The table lists the volume per atom, minimum direct gap and effective electron mass of 11 crystals of three elements, calculated with revPBE+D3(BJ) in CP2K.

| crystal | structure | volume per atom (Å³) | minimum direct gap (eV) | electron mass (mₑ) |
|---|---|---|---|---|
| CsAuI3 | I4/mmm | 41.62 | 0.444 | 0.150 |
| Bi2Te2S | R3m | 29.77 | 0.521 | 0.126 |
| ZnCdTe2 | R3m | 30.92 | 0.838 | 0.078 |
| AlIn6P7 | R3m | 24.48 | 0.925 | 0.080 |
| TlBiI4 | Cmmm | 46.97 | 1.026 | 0.303 |
| SrPbO2 | Pma2 | 17.91 | 1.098 | 0.223 |
| Si2PbN4 | Cc | 11.74 | 1.187 | 0.263 |
| RbKO | P4/nmm | 24.75 | 1.536 | 0.404 |
| AlInS3 | Cm | 19.79 | 1.835 | 0.359 |
| Zn3CdF8 | C2/m | 13.03 | 3.179 | 0.438 |
| Mg3CdF8 | C2/m | 12.62 | 5.175 | 0.575 |

On the whole, the minimum direct gap rises with the effective electron mass. CsAuI3 and ZnCdTe2 run against this: CsAuI3 has the larger effective electron mass (0.150 mₑ against 0.078 mₑ), yet its minimum direct gap is smaller, 0.444 eV against 0.838 eV. The largest effective electron mass belongs to Mg3CdF8 and the smallest effective electron mass to ZnCdTe2.